## Calculated extinction coefficient at 193 nm and reflectance at 589 nm for crystals that contain fluorine

Below you'll find extinction coefficient at 193 nm and reflectance at 589 nm for 11 crystals that contain fluorine. These are calculated values. I used VASP 6.6.1 with r2SCAN (shifted to the evGW0@r2SCAN gap). The mean atomic mass only depends on the formula. It isn't one of the calculated values. Calculations like these cannot show that every crystal here can be made. Some of them are only known on paper.

```json
[
  {"crystal": "RbCdF3", "structure": "cubic perovskite", "extinction coefficient at 193 nm": 0.00, "reflectance at 589 nm (%)": 3.03, "mean atomic mass (u)": 50.97},
  {"crystal": "Sc2In2As3F3", "structure": "C2", "extinction coefficient at 193 nm": 1.54, "reflectance at 589 nm (%)": 35.23, "mean atomic mass (u)": 60.13},
  {"crystal": "KCdF3", "structure": "cubic perovskite", "extinction coefficient at 193 nm": 0.00, "reflectance at 589 nm (%)": 2.60, "mean atomic mass (u)": 41.70},
  {"crystal": "NaCdF3", "structure": "cubic perovskite", "extinction coefficient at 193 nm": 0.00, "reflectance at 589 nm (%)": 2.04, "mean atomic mass (u)": 38.48},
  {"crystal": "NbTlF8", "structure": "Amm2", "extinction coefficient at 193 nm": 0.13, "reflectance at 589 nm (%)": 5.32, "mean atomic mass (u)": 44.93},
  {"crystal": "Sc2In2N3F3", "structure": "C2", "extinction coefficient at 193 nm": 1.38, "reflectance at 589 nm (%)": 14.83, "mean atomic mass (u)": 41.86},
  {"crystal": "CsCdF3", "structure": "cubic perovskite", "extinction coefficient at 193 nm": 0.00, "reflectance at 589 nm (%)": 3.91, "mean atomic mass (u)": 60.46},
  {"crystal": "TlSbF8", "structure": "Amm2", "extinction coefficient at 193 nm": 0.14, "reflectance at 589 nm (%)": 4.07, "mean atomic mass (u)": 47.81},
  {"crystal": "Sc2In2P3F3", "structure": "C2", "extinction coefficient at 193 nm": 1.67, "reflectance at 589 nm (%)": 27.55, "mean atomic mass (u)": 46.95},
  {"crystal": "TaTlF8", "structure": "Amm2", "extinction coefficient at 193 nm": 0.13, "reflectance at 589 nm (%)": 5.00, "mean atomic mass (u)": 53.73},
  {"crystal": "VTlF8", "structure": "Amm2", "extinction coefficient at 193 nm": 0.26, "reflectance at 589 nm (%)": 6.18, "mean atomic mass (u)": 40.73}
]
```

If you sort by extinction coefficient at 193 nm, the reflectance at 589 nm mostly rises along with it. A higher extinction coefficient at 193 nm tends to mean a higher reflectance at 589 nm. Compare TlSbF8 with NbTlF8. TlSbF8 has a higher extinction coefficient at 193 nm (0.14 against 0.13). Its reflectance at 589 nm, though, is lower: 4.07 % against 5.32 %. Group the crystals by whether they contain indium. The 3 that do have a mean extinction coefficient at 193 nm of 1.53. The others come to 0.08.